# Maximum zone-centre phonon frequency without LO shift and density of states near the Fermi level for a set of crystals that contain selenium

The table below lists the maximum zone-centre phonon frequency without LO shift and density of states near the Fermi level of 9 crystals that contain selenium, all calculated with r2SCAN+D3(BJ) in the unnamed code.

```
crystal            max. phonon at Γ, no LO shift (cm⁻¹)  DOS within 0.2 eV of the Fermi level (states/eV per atom)
Ti3Te5Se (R3)                                       278                                                      0.398
PtSe2 (CdI2 type)                                   228                                                      0.139
NiSe2 (CdI2 type)                                   276                                                      0.436
SnSe2 (R3m)                                         227                                                      0.249
Zr3Te5Se (R3)                                       225                                                      0.172
NbSe2 (R3m)                                         284                                                      0.917
TaMoSe2S2 (P-6m2)                                   400                                                      0.415
TiSe2 (R3m)                                         309                                                      0.507
Nb3SeS5 (R3)                                        393                                                      0.603
```

At one end of the range stands TaMoSe2S2, with a maximum zone-centre phonon frequency without LO shift of 400 cm⁻¹, and at the other Zr3Te5Se, with 225 cm⁻¹. A higher density of states near the Fermi level generally goes along with a higher maximum zone-centre phonon frequency without LO shift in this set. Among the departures from this tendency is NbSe2. Its density of states near the Fermi level of 0.917 states/eV per atom exceeds the 0.415 states/eV per atom of TaMoSe2S2, whereas its maximum zone-centre phonon frequency without LO shift (284 cm⁻¹) is lower than the 400 cm⁻¹ found for TaMoSe2S2.